For 10 crystals with the wurtzite structure, the lattice parameter c, elastic constant C44 and band gap come from calculations with PBEsol in GPAW 26.7.0. The table collects them.

\begin{tabular}{lrrr}
\hline
crystal & c (Å) & C44 (GPa) & band gap (eV) \\
\hline
GeC & 5.314 & 125 & 2.26 \\
GaAs & 6.607 & 33 & 0.39 \\
InAs & 7.048 & 21 & 0.00 \\
CuS & 6.207 & 21 & 0.00 \\
GaBi & 7.329 & 18 & 0.00 \\
CdO & 5.654 & 18 & 0.00 \\
GePb & 7.318 & 18 & 0.00 \\
HgS & 6.800 & 13 & 0.00 \\
HgSe & 7.106 & 12 & 0.00 \\
HgTe & 7.543 & 11 & 0.00 \\
\hline
\end{tabular}

The elastic constant C44 is highest for GeC (125 GPa) and lowest for HgTe (11 GPa). As a tendency, the elastic constant C44 is higher in crystals whose band gap is larger. Only one element differs along HgS 13 GPa, HgSe 12 GPa, HgTe 11 GPa, each time one row further down the group. Each step lowers the elastic constant C44. Band gaps from PBEsol are usually smaller than measured ones.